Using VASP 6.6.1 with G0W0@PBEsol, we computed the band gaps of 9 crystals of four elements. The table summarizes the results. All crystal structures used here come from an earlier relaxation with r2SCAN+D3(BJ). Mean atomic masses come from the chemical formulas, not from the calculations.

```
crystal	mean atomic mass (u)	band gap (eV)
BaP2H4O4 (Ccce)	24.30	7.490
GaInSeS (R3m)	73.89	1.706
Ga3InSe3S (P3m1)	74.12	1.501
BiSb2AsS6 (Cm)	71.98	1.256
W4TeSe3S4 (Pm)	102.34	1.217
WMoTe2S2 (Cm)	99.85	1.146
AlB4As2N3 (Cm)	26.21	1.145
Mo4TeSe3S4 (Pm)	73.05	1.071
Zr3TiSe4S4 (Cm)	63.81	1.027
```

- In this table, band gap and mean atomic mass show no clear relation.
- Of all entries, BaP2H4O4 has the largest band gap, at 7.490 eV, and Zr3TiSe4S4 the smallest, at 1.027 eV.
- For WMoTe2S2 and AlB4As2N3, the band gap barely differs (1.146 eV, 1.145 eV), while the mean atomic mass does (99.85 u, 26.21 u).

Whether every one of these crystals can actually be made is not settled by such calculations. Some of them exist only on paper.